Below are the basal-plane Drude plasma energy, density of states near the Fermi level and mean nearest-neighbour distance for 12 crystals that contain gold. All values were calculated with r2SCAN using the unnamed code.

| crystal | structure | basal-plane Drude plasma energy (eV) | DOS within 0.2 eV of the Fermi level (states/eV per atom) | mean nearest-neighbour distance (Å) |
|---|---|---|---|---|
| LuAuSn | P6_3mc | 2.12 | 0.12 | 2.832 |
| InCuAu2 | P-6m2 | 6.59 | 0.27 | 2.743 |
| AgAu5 | R32 | 8.29 | 0.28 | 2.885 |
| InAgAuPd | P3m1 | 6.33 | 0.28 | 2.717 |
| Au5Pd | R32 | 7.97 | 0.29 | 2.855 |
| AgAuPdSn2 | P3m1 | 6.31 | 0.30 | 2.748 |
| MgAu | P4/nmm | 8.04 | 0.34 | 2.742 |
| YAu2 | I4/mmm | 4.81 | 0.35 | 2.992 |
| SrGa2Au3 | P6/mmm | 4.63 | 0.43 | 2.781 |
| TiAu | P4/nmm | 4.52 | 0.50 | 2.719 |
| VAu | P4/nmm | 4.86 | 0.61 | 2.669 |
| AuIr | WC type | 7.07 | 0.96 | 2.771 |

The basal-plane Drude plasma energy ranges from 2.12 eV for LuAuSn to 8.29 eV for AgAu5. For these crystals, the density of states near the Fermi level does not follow the basal-plane Drude plasma energy in any clear way.